This table collects band gap, volume per atom and density for 10 crystals of space group Cm, each calculated with PBE in VASP.

```
crystal         band gap (eV)  volume per atom (Å³)  density (g/cm³)
Ta2WMo3C6                0.00                 10.76           11.645
Ti2Ta4WC7                0.00                 10.84           11.894
Ta5VC2N4                 0.00                 11.50           12.459
AlGa4N5                  1.96                 11.54            5.411
MgZn4O5                  1.06                 12.34            4.921
BaSr2CdFe2O6             0.00                 15.16            5.777
Li4SiGeS6                2.32                 20.36            2.181
Ga6SbAs3PN               0.00                 21.85            5.129
GeSnTeSe                 0.18                 28.41            5.815
Sr2Pb2Bi2AsCl3           0.23                 32.72            6.034
```

On the whole, band gap runs against density: where the density is higher, the band gap tends to be smaller. Sr2Pb2Bi2AsCl3 and Ga6SbAs3PN go against this: Sr2Pb2Bi2AsCl3 has the higher density of the two (6.034 g/cm³ against 5.129 g/cm³), yet its band gap is larger, 0.23 eV against 0.00 eV.